Listed here are 12 crystals that contain lanthanum with their maximum zone-centre phonon frequency without LO shift, elastic constant C11 and volume per atom. The values were calculated with PET-MAD-S 1.6, using UPET.

| crystal | structure | max. phonon at Γ, no LO shift (cm⁻¹) | C11 (GPa) | volume per atom (Å³) |
|---|---|---|---|---|
| LaB6 | Pm-3m | 1032.3 | 297.0 | 10.38 |
| LaY4N5 | R-3m | 549.0 | 288.5 | 15.40 |
| La3AgIr8 | R3m | 231.6 | 239.6 | 18.68 |
| LaS | rock salt | 235.9 | 197.2 | 25.60 |
| LaYPt4Ge4 | P4mm | 240.8 | 159.3 | 18.96 |
| CaLa2Se4 | I-42d | 187.2 | 111.1 | 26.57 |
| La2CuPdSb4 | P-4m2 | 170.3 | 104.3 | 25.30 |
| CaLaCd4 | F-43m | 173.2 | 103.0 | 25.26 |
| LaH2 | fluorite | 933.0 | 84.5 | 15.22 |
| La2InAgSb4 | P-4m2 | 143.9 | 81.3 | 28.11 |
| BaLaMg4 | F-43m | 251.0 | 54.8 | 31.11 |
| La2Br3Cl3 | P-6 | 235.0 | 46.1 | 29.01 |

No crystal in the table exceeds the elastic constant C11 of LaB6, which is 297.0 GPa, and none falls below that of La2Br3Cl3, which is 46.1 GPa. Crystals with a higher elastic constant C11 tend to have a smaller volume per atom, although the relation is not strict. Compared with LaH2, LaS has the higher elastic constant C11 (197.2 GPa against 84.5 GPa) and yet the larger volume per atom (25.60 Å³ against 15.22 Å³). Such calculations leave open whether each of these crystals can be made, and some of them exist only on paper.